Calculated maximum gap near the Fermi level, change in volume per atom and distance to the site's neighbours for point defects in crystals that contain arsenic

Below are the maximum gap near the Fermi level, change in volume per atom and distance to the site's neighbours for 9 point defects in crystals that contain arsenic. All values come from PBE calculations that I ran in VASP.

```
crystal     crystal structure                                             defect  max. gap near the Fermi level (eV)  change in volume (%)  mean distance to neighbours (Å)
Al2GaAs2P               I-4m2                                             10% Se                                 1.3                 0.352                             2.57
Al4AsP3                 P-4m2  12.5% Ge, +1.5% biaxial strain in the (001) plane                                 1.2                 0.365                             2.50
Cu3AsS4                Pmn2_1                         Se-doped, cell of 32 atoms                                 1.0                 1.158                             2.43
GaAl3As4                   Pm                         Si-doped, cell of 32 atoms                                 0.9                -0.116                             2.44
AlIn2AsP2                P3m1                          C-doped, cell of 24 atoms                                 0.7                -3.827                             2.18
Al6Sb4AsP                C222                         Ge-doped, cell of 24 atoms                                 0.7                -1.846                             2.49
GaAlAs2                   R3m                         Se-doped, cell of 28 atoms                                 0.6                 1.196                             2.59
Ga5As3P2                  R3m                         Se-doped, cell of 30 atoms                                 0.4                 1.649                             2.58
Al3Ga3AsP5                 Cm                         Pb-doped, cell of 24 atoms                                 0.4                 3.532                             2.69
```

Pb-doped Al3Ga3AsP5 has the largest change in volume per atom in the table, at 3.532 %, and C-doped AlIn2AsP2 the smallest change in volume per atom, at -3.827 %. Distance to the site's neighbours and change in volume per atom broadly move together. Most crystals with a larger distance to the site's neighbours also have a larger change in volume per atom. An example against the trend: Al2GaAs2P with 10% Se has a larger distance to the site's neighbours than Se-doped Cu3AsS4, 2.57 Å compared with 2.43 Å, and still a smaller change in volume per atom, 0.352 % compared with 1.158 %. Crystals that contain gallium (5 of them) average 1.323 % in change in volume per atom, while the remaining ones average -1.038 %.